### Calculated effective hole mass and band gap of crystals that contain sodium

This table holds calculated effective hole mass and band gap for 8 crystals that contain sodium. The method is LDA, the program Quantum ESPRESSO 7.5.

\begin{tabular}{lrrr}
\hline
crystal & structure & hole mass (mₑ) & band gap (eV) \\
\hline
Ba6Na2BiSbO12 & R-3 & 2.254 & 2.19 \\
Ba3NaBiO6 & R-3c & 2.036 & 2.06 \\
NaLiZn3Te4 & P-43m & 0.239 & 1.04 \\
NaLiO & P6\_3/mmc & 1.430 & 3.38 \\
NaLiZn3Te4 & F-43m & 0.248 & 1.17 \\
NaInS2 & R-3m & 0.744 & 1.68 \\
NaICl2 & R-3m & 1.300 & 1.93 \\
RbNaPb2Cl6 & P4/mmm & 0.141 & 1.43 \\
\hline
\end{tabular}

The largest band gap in the table belongs to NaLiO, 3.38 eV, the smallest to NaLiZn3Te4 (P-43m), 1.04 eV. As a rule, where the effective hole mass is larger, the band gap is larger too. One exception is Ba6Na2BiSbO12. Its effective hole mass is larger than that of NaLiO, 2.254 mₑ against 1.430 mₑ, but its band gap is smaller, 2.19 eV against 3.38 eV. Averaged over the 3 crystals that contain oxygen, the band gap is 2.54 eV, against 1.45 eV for the others.